Crystals that contain tellurium compared by densities of states near the Fermi level

This table brings together 15 crystals that contain tellurium and their densities of states near the Fermi level. The numbers come from LDA (VWN) calculations run in FLEUR. The atomic positions and cell shapes were relaxed in advance, using r2SCAN+D3(BJ). Keep in mind that the mean atomic mass column is taken from the formula, not from the calculations.

| crystal | structure | mean atomic mass (u) | DOS within 0.2 eV of the Fermi level (states/eV per atom) |
|---|---|---|---|
| In2Te3 | R-3m | 122 | 0.316 |
| In2PTe | Imma | 97 | 0.207 |
| HfTeSe | P3m1 | 128 | 0.206 |
| Pt3TeSe5 | P3m1 | 123 | 0.332 |
| TiTe2 | CdI2 type | 101 | 0.515 |
| YNbTe2Se2 | P-6m2 | 99 | 0.981 |
| TiTe2 | R3m | 101 | 0.711 |
| ReMoTe2Se2 | P3m1 | 116 | 0.623 |
| HfTe2 | CdI2 type | 145 | 0.284 |
| IrTe2 | CdI2 type | 149 | 0.590 |
| SnTeS | P3m1 | 93 | 0.339 |
| NbTlTe2Se2 | P-6m2 | 118 | 1.134 |
| TiPtTe4 | P2/m | 126 | 0.647 |
| Ti2PTe2 | R-3m | 76 | 0.469 |
| TeO2 | Aea2 | 53 | 0.043 |

The mean atomic mass does not follow the density of states near the Fermi level in any obvious way across this set of crystals. Looking down the density of states near the Fermi level column, the largest value belongs to NbTlTe2Se2 (1.134 states/eV per atom) and the smallest to TeO2 (0.043 states/eV per atom).